# Elastic constant C12, elastic constant C11 and transverse speed of sound of crystals that contain hafnium

The table lists elastic constant C12, elastic constant C11 and transverse speed of sound for 6 crystals that contain hafnium. All values were calculated with PBEsol in the unnamed code.

\begin{tabular}{lrrrr}
\hline
crystal & structure & C12 (GPa) & C11 (GPa) & transverse speed of sound (km/s) \\
\hline
Hf2TiTaN4 & I-4m2 & 118.4 & 676 & 3.70 \\
ZrHfMo4N6 & P312 & 201.5 & 530 & 4.68 \\
HfTiCN & P4mm & 169.7 & 528 & 4.53 \\
HfNbN2 & P6\_3/mmc & 189.6 & 495 & 3.54 \\
HfCdN2 & I4\_1/amd & 171.0 & 355 & 2.93 \\
HfTiPb2O6 & P4/mmm & 137.2 & 307 & 3.15 \\
\hline
\end{tabular}

The transverse speed of sound of ZrHfMo4N6 is 4.68 km/s, the highest here. The transverse speed of sound of HfCdN2 is 2.93 km/s, the lowest here. The elastic constant C11 follows the transverse speed of sound in most cases. A higher transverse speed of sound tends to mean a higher elastic constant C11. ZrHfMo4N6 goes against this: its transverse speed of sound is higher than that of Hf2TiTaN4 (4.68 km/s against 3.70 km/s), yet its elastic constant C11 is lower (530 GPa against 676 GPa). Not every crystal here is known to be makeable. Some are only hypothetical.